### Oxygen vacancies and their gap between filled and empty levels and maximum shift of a host atom

Below, 14 oxygen vacancies are compared by their gap between filled and empty levels and maximum shift of a host atom. Every entry is a calculated result, obtained with r2SCAN in the unnamed code.

```
crystal     crystal structure                                                                                defect  gap between filled and empty levels (eV)  max. shift of a host atom (Å)
ZnBe5O6                    Cm                                             O vacancy (site 1 of 6), cell of 35 atoms                                     3.305                          0.039
ThO2                     Pnma                                             O vacancy (3-fold site), cell of 23 atoms                                     0.770                          0.077
Mg4HfTiO8                C2/m                                   O vacancy (next to 1 Hf and 3 Mg), cell of 27 atoms                                     0.300                          0.128
MgSiO3                    R-3                                                           O vacancy, cell of 39 atoms                                     4.392                          0.164
LaYNb2O8                   C2                                             O vacancy (site 1 of 4), cell of 23 atoms                                     1.173                          0.175
TiO2                   C222_1                                             O vacancy (site 1 of 3), cell of 35 atoms                                     0.988                          0.220
Zn2CdO3                P6_3mc                                   O vacancy (next to 3 Cd and 1 Zn), cell of 47 atoms                                     0.528                          0.286
La2O3                    C2/m  O vacancy (4-fold site), −2.4% biaxial strain in the (10-10) plane, cell of 29 atoms                                     0.379                          0.321
NaInW2O8                   P2                                             O vacancy (site 4 of 4), cell of 23 atoms                                     2.243                          0.409
SiGe2SnO8                C2/m                                   O vacancy (next to 2 Ge and 1 Si), cell of 35 atoms                                     2.361                          0.454
ScInO3                    R3c                                                           O vacancy, cell of 39 atoms                                     2.370                          0.472
K2Ge2Pb2O7                P-3                                             O vacancy (4-fold site), cell of 25 atoms                                     2.283                          0.473
Ba2TaBiO6                 R-3                                                           O vacancy, cell of 39 atoms                                     1.764                          0.570
TiGeO4                   Cmmm                                   O vacancy (next to 1 Ge and 2 Ti), cell of 23 atoms                                     1.466                          0.674
```

The gap between filled and empty levels and the maximum shift of a host atom appear to vary independently of each other within this set. Averaged over the 3 crystals that contain germanium, the maximum shift of a host atom is 0.534 Å. The remaining crystals average 0.260 Å.